The table lists 12 crystals that contain titanium together with their formation energy and volume per atom. All values were calculated with PBE+D3(BJ) in VASP.

```
crystal     structure  formation energy (eV/atom)  volume per atom (Å³)
Ti2W2Se7S          Pm                     −0.7985                  20.1
TiPtTe4          P2/m                     −0.4328                  25.5
TiIn2Bi2As      P-6m2                      0.1960                  32.9
TiWTeSe3         P3m1                     −0.6426                  21.4
ZrHfTiS6         P3m1                     −1.5654                  20.5
TiTaSe2S2       P-6m2                     −1.0641                  19.9
TiTaSe2S2        P3m1                     −1.0575                  19.9
Zr2TiSnS8        P2/m                     −1.2727                  21.1
TiVS4           P-3m1                     −1.1777                  16.9
HfTi3S8         P-3m1                     −1.4674                  18.8
TiSn3Te8        P-3m1                     −0.2355                  29.1
Ti2PTe2          R-3m                     −0.9548                  20.7
```

Of all the crystals here, TiIn2Bi2As has the highest formation energy, with 0.1960 eV/atom. The lowest formation energy is found for ZrHfTiS6, with −1.5654 eV/atom. For most crystals here, the volume per atom and the formation energy change in the same direction. A larger volume per atom usually comes with a higher formation energy. The tendency does not hold everywhere. Take ZrHfTiS6 and TiVS4. The volume per atom of ZrHfTiS6 is 20.5 Å³ and that of TiVS4 is 16.9 Å³, so ZrHfTiS6 has the larger volume per atom. Even so, the formation energy of ZrHfTiS6 is lower than that of TiVS4, −1.5654 eV/atom compared with −1.1777 eV/atom. A further exception comes from Zr2TiSnS8 and Ti2W2Se7S. Here Zr2TiSnS8 has a larger volume per atom of 21.1 Å³, while Ti2W2Se7S has 20.1 Å³. Even so, the formation energy of Zr2TiSnS8 is lower: −1.2727 eV/atom against −0.7985 eV/atom. It helps to look at a subset. Among the crystals, 7 contain sulfur. Their mean formation energy is −1.2005 eV/atom, against −0.4139 eV/atom for the remaining ones.